For 6 crystals of space group I2_12_12_1, the mean nearest-neighbour distance, lattice parameter b and density below were calculated with PBE in CP2K. Mean atomic masses are taken from the formula and were not calculated.

| crystal | mean nearest-neighbour distance (Å) | mean atomic mass (u) | b (Å) | density (g/cm³) |
|---|---|---|---|---|
| GaCuAsCl | 2.4188 | 60.91 | 5.96 | 4.3 |
| LaTiS2N | 2.3462 | 52.98 | 6.26 | 4.8 |
| MgGeAsP | 2.4545 | 50.71 | 5.96 | 3.5 |
| AlGaAsP | 2.4156 | 50.65 | 5.64 | 3.8 |
| GaCuPCl | 2.3302 | 49.92 | 5.80 | 3.8 |
| HfSiGeN4 | 1.8152 | 47.89 | 6.88 | 6.9 |

Mean atomic mass and mean nearest-neighbour distance mostly rise together here. GaCuAsCl runs against this: its mean atomic mass is higher than that of MgGeAsP (60.91 u against 50.71 u), but its mean nearest-neighbour distance is smaller (2.4188 Å against 2.4545 Å). The mean nearest-neighbour distance ranges from 1.8152 Å for HfSiGeN4 to 2.4545 Å for MgGeAsP.